Band gap and lattice parameter a of crystals of space group P3m1 that contain nitrogen

For 12 crystals of space group P3m1 that contain nitrogen we have calculated the band gap and lattice parameter a with revPBE, using SIESTA 5.4.2, and the results are collected in the following table. One column stands apart: the mean atomic mass is fixed by the formula and is not a result of the calculations.

```
crystal    band gap (eV)  a (Å)  mean atomic mass (u)
ZnGeN2             0.000  3.254                    42
ZnSnN2             0.000  3.465                    53
ZrHfN2             0.000  3.191                    74
TaNbN2             0.000  3.183                    75
MgSnN2             0.000  3.501                    43
GaInN2             0.179  3.439                    53
AlGaIn2N4          0.554  3.396                    48
Y3GaN4             0.824  3.797                    49
ScGaN2             2.079  3.414                    36
GaAlN2             2.718  3.189                    31
ScAlN2             3.171  3.354                    25
GaAl3N4            3.208  3.164                    26
```

The mean atomic mass tends to run against the band gap. Crystals whose band gap is larger mostly show a lower mean atomic mass, though not in every case. Exceptions exist, and GaInN2 and ZnGeN2 provide one. Although GaInN2 has the larger band gap of the two, 0.179 eV against 0.000 eV, its mean atomic mass of 53 u is higher than that of ZnGeN2, 42 u. Among the 4 crystals that contain aluminium, the mean band gap is 2.413 eV. The remaining crystals have a mean of 0.385 eV.